# Overview of formation energy and volume per atom for crystals that contain platinum

You'll find 8 crystals that contain platinum listed below together with their formation energy and volume per atom, each calculated with MACE-MPA-0 using MACE 0.3.16.

| crystal | structure | formation energy (eV/atom) | volume per atom (Å³) |
|---|---|---|---|
| FePtSb | P-62m | 0.097 | 17.14 |
| Co4PdPt2Ru | P2/m | 0.065 | 13.36 |
| Fe2Co3Pt3 | R3m | 0.018 | 13.39 |
| Fe2CoNi3Pt2 | C2/m | -0.123 | 12.65 |
| AlCu2Pt | Heusler | -0.350 | 13.53 |
| ZrPtGe2 | Pmn2_1 | -0.552 | 18.45 |
| Eu3In4Pt4 | I-43m | -0.656 | 25.55 |
| LaPt5 | P6/mmm | -0.769 | 19.09 |

On the whole, crystals with a higher formation energy have a smaller volume per atom, though not without exceptions. The trend breaks down for FePtSb and Fe2CoNi3Pt2. Although FePtSb has the higher formation energy of the two (0.097 eV/atom and -0.123 eV/atom), its volume per atom is larger than that of Fe2CoNi3Pt2 (17.14 Å³ and 12.65 Å³). The formation energy is highest for FePtSb, at 0.097 eV/atom, and lowest for LaPt5, at -0.769 eV/atom. If you take the 3 crystals that contain iron, their mean formation energy comes to -0.003 eV/atom, against -0.452 eV/atom for the remainder.